Here we look at 9 films with (10-11) faces. For each one, PBEsol calculations in GPAW 26.7.0 gave the density of states near the Fermi level, mean nearest-neighbour distance, surface energy and work function shown in the table.

```
crystal         crystal structure    film  DOS within 0.2 eV of the Fermi level (states/eV per atom)  mean nearest-neighbour distance (Å)  surface energy (J/m²)  work function (eV)
Ba2P(10-11)                  R-3m   7.8 Å                                                      0.610                                3.039                  0.391               2.078
Ge(10-11)                P6_3/mmc   9.3 Å                                                      0.424                                2.791                  0.515               4.388
GeP3(10-11)                  R-3m  15.4 Å                                                      0.210                                2.286                  0.568               4.471
BaTl2(10-11)             P6_3/mmc   8.0 Å                                                      0.741                                3.227                  0.670               3.195
Al(10-11)                    R-3m   5.8 Å                                                      0.659                                2.623                  0.761               4.353
LaCu2(10-11)               P6/mmm  10.5 Å                                                      0.794                                2.608                  0.998               2.644
HfCu2P2(10-11)              P-3m1   8.6 Å                                                      0.438                                2.325                  1.841               5.268
Ta2NbC3(10-11)              P-62m   7.5 Å                                                      0.351                                2.059                  2.437               4.868
Nb2WMo2(10-11)               R-3m  11.3 Å                                                      0.778                                2.674                  3.351               3.476
```

Crystals with a higher density of states near the Fermi level mostly have a smaller work function. One pair that goes against it is Nb2WMo2(10-11) (density of states near the Fermi level 0.778 states/eV per atom, work function 3.476 eV) and Ba2P(10-11) (density of states near the Fermi level 0.610 states/eV per atom, work function 2.078 eV). Nb2WMo2(10-11) has the higher density of states near the Fermi level, yet its work function is larger.